Each of the 12 crystals of three elements in this table comes with its density and volume per atom, as calculated with PBE in VASP.

| crystal | density (g/cm³) | volume per atom (Å³) |
|---|---|---|
| Ta4NbC5 (I4/mmm) | 12.960 | 11.23 |
| HfSnO4 (Pmn2_1) | 7.895 | 12.66 |
| NbBiO4 (P-4m2) | 7.891 | 12.83 |
| Pb2SeS (Pmm2) | 7.580 | 28.78 |
| Pb6TeS5 (P2/m) | 7.457 | 28.41 |
| TiMo2C3 (P-6m2) | 7.262 | 10.51 |
| LiErO2 (I4_1/amd) | 6.671 | 12.83 |
| Y2SeO2 (I4/mmm) | 5.362 | 17.89 |
| SiGe5C2 (P-42m) | 5.028 | 17.14 |
| Cs5AuSb2 (R-3m) | 4.826 | 47.52 |
| Ba2AlSb (Amm2) | 4.635 | 37.92 |
| ZrSn3O8 (Fmm2) | 2.583 | 30.82 |

No crystal in the table exceeds the density of Ta4NbC5, at 12.960 g/cm³, and none falls below that of ZrSn3O8, at 2.583 g/cm³. A larger volume per atom mostly comes with a lower density. Not every crystal fits. NbBiO4 has a volume per atom of 12.83 Å³ and TiMo2C3 one of 10.51 Å³, so the volume per atom of NbBiO4 is larger. Yet the density of NbBiO4 is higher: 7.891 g/cm³ against 7.262 g/cm³. At first glance NbBiO4 should be the less dense crystal, since its volume per atom is larger than that of TiMo2C3. But its atoms are heavier on average: 61.0 u compared with 46.0 u. Because density is mean atomic mass over volume per atom, that difference in mass is what puts NbBiO4 ahead. The 3 crystals that contain carbon have a mean density of 8.417 g/cm³, compared with 6.100 g/cm³ for the rest.

Measured volumes are usually slightly smaller than those from PBE, so the densities from PBE are usually slightly too low.